This table gives calculated maximum zone-centre phonon frequency without LO shift and density for 9 crystals that contain carbon. The calculations used PET-OMAD-S and were run in UPET. The mean atomic mass is set by the formula alone, not by the calculations.

```
crystal   structure  max. phonon at Γ, no LO shift (cm⁻¹)  mean atomic mass (u)  density (g/cm³)
MgGaP2C2       Pmm2                               1180.55                 30.00              3.0
HfSi6C7         R3m                                892.57                 30.79              4.6
NbVSiC          R3m                                680.35                 45.99              6.1
Nb3VCN3        Pmm2                                637.22                 47.96              7.8
Sn3C5         P-43m                                742.35                 52.02              6.8
Mo2C      CdI2 type                                635.75                 67.97              9.2
Ta4VC5         R-3m                                691.09                 83.48             13.2
Ta4Ge3C          Pm                                626.35                119.21             12.5
Hf4SiC         Imma                                562.60                125.68             11.2
```

Ordering the crystals by rising maximum zone-centre phonon frequency without LO shift puts them roughly in order of falling mean atomic mass. Sn3C5 and NbVSiC run the other way. The maximum zone-centre phonon frequency without LO shift of Sn3C5, at 742.35 cm⁻¹, is higher than the 680.35 cm⁻¹ of NbVSiC, yet the mean atomic mass of Sn3C5 is higher, at 52.02 u against 45.99 u. The maximum zone-centre phonon frequency without LO shift of Mo2C (635.75 cm⁻¹) is close to that of Ta4Ge3C (626.35 cm⁻¹). Their mean atomic mass, however, differs clearly, at 67.97 u against 119.21 u. MgGaP2C2 has the highest maximum zone-centre phonon frequency without LO shift in the table, at 1180.55 cm⁻¹. Hf4SiC has the lowest maximum zone-centre phonon frequency without LO shift, at 562.60 cm⁻¹.